# Sheets that contain tellurium: calculated mean nearest-neighbour distance and layer spacing

For 9 sheets that contain tellurium, the mean nearest-neighbour distance and layer spacing were determined by calculation. The method was rVV10 and the code was the unnamed code.

```
crystal                                 form  mean nearest-neighbour distance (Å)  layer spacing (Å)
CrTe2                               4 layers                                2.723               6.21
TiTeS                               3 layers                                2.559               6.33
WTe2                                4 layers                                2.768               7.16
SiBiTe3                             2 layers                                2.647               7.21
As2Te2S               turned 180°, Te over S                                2.817               9.79
ScSbTe2Se                           3 layers                                2.892              10.03
GaGeSbTe4               parallel, Te over Sb                                2.916              13.90
GeBi2Te3Se  turned 180°, Se over a deeper Te                                3.018              14.24
SnSb2Te4                parallel, Te over Sb                                3.114              14.38
```

On the whole, the data show a positive tendency, with a larger mean nearest-neighbour distance mostly found alongside a larger layer spacing. Comparing TiTeS with CrTe2 illustrates a departure from the trend. With a layer spacing of 6.33 Å against 6.21 Å, TiTeS might be expected to follow the pattern, yet its mean nearest-neighbour distance of 2.559 Å is smaller than the 2.723 Å found for CrTe2.